The table lists density and mean nearest-neighbour distance for 16 crystals of space group Fmmm, calculated with SevenNet-0 in SevenNet 0.13.0. Mean atomic mass is listed for reference. It is determined by the formula and not by the calculations.

```
crystal	density (g/cm³)	mean atomic mass (u)	mean nearest-neighbour distance (Å)
Sn	7.056	118.71	3.331
In2Cd3Ag3	8.882	111.31	3.045
Sc2GeTe4	5.511	96.13	2.900
GaTlTeS	6.373	108.44	2.860
Ta2W	17.210	181.91	2.807
GaInTeS	5.067	86.05	2.801
W2Mo	15.904	154.54	2.750
GaInTeSe	5.500	97.78	2.741
Ta2Mo	14.527	152.62	2.737
TaW6	18.465	183.43	2.730
GeSn	6.586	95.67	2.723
NbW2Si6	8.191	69.90	2.624
Rb2Cu3S4	3.759	54.42	2.562
ReWB	17.343	126.95	2.371
TiSiO4	1.797	23.32	1.690
SiGeO4	2.316	27.45	1.653
```

The largest value of density is found for TaW6, the smallest for TiSiO4. The two values are 18.465 g/cm³ and 1.797 g/cm³. On the whole, mean atomic mass follows density. Entries with a higher density mostly show a higher mean atomic mass. NbW2Si6 and GaInTeSe deviate from this tendency. NbW2Si6 has the higher density of the two (8.191 g/cm³ against 5.500 g/cm³), yet its mean atomic mass is lower than that of GaInTeSe (69.90 u against 97.78 u). Although the atoms of GaInTeSe are heavier on average than those of NbW2Si6, GaInTeSe has the lower density. Its atoms take up more room, 29.5 Å³ compared with 14.2 Å³, and this outweighs the higher mass. Mean density: 16.734 g/cm³ for the 3 crystals that contain tantalum, 7.253 g/cm³ for the remaining crystals.